**Calculated effective electron mass and lattice parameter a for crystals of space group R3m that contain tin**

This page collects 6 crystals of space group R3m that contain tin together with their effective electron mass and lattice parameter a, which we calculated with r2SCAN+D3(BJ)-ATM using the unnamed plane-wave code.

```json
[
  {"crystal": "Zr2AuIrSn2", "electron mass (mₑ)": 0.63, "a (Å)": 4.527},
  {"crystal": "Mg3ZnSiSnO8", "electron mass (mₑ)": 0.33, "a (Å)": 5.919},
  {"crystal": "Zn3CdSiSnO8", "electron mass (mₑ)": 0.26, "a (Å)": 6.057},
  {"crystal": "Mg3CdSiSnO8", "electron mass (mₑ)": 0.33, "a (Å)": 6.040},
  {"crystal": "MgZn3SiSnO8", "electron mass (mₑ)": 0.29, "a (Å)": 5.910},
  {"crystal": "CdCu3SiSnO8", "electron mass (mₑ)": 2.20, "a (Å)": 5.768}
]
```

As a rule of thumb for this table, a larger lattice parameter a goes along with a smaller effective electron mass, though not in every case. Mg3CdSiSnO8 and MgZn3SiSnO8 break the pattern: Mg3CdSiSnO8 has the larger lattice parameter a of the two (6.040 Å versus 5.910 Å), and still its effective electron mass (0.33 mₑ) is larger than that of MgZn3SiSnO8 (0.29 mₑ). Splitting the table helps here: the 3 crystals that contain zinc reach a mean lattice parameter a of 5.962 Å, and the remaining ones 5.445 Å. Zn3CdSiSnO8 shows the largest lattice parameter a in this set, 6.057 Å, and Zr2AuIrSn2 the smallest, 4.527 Å.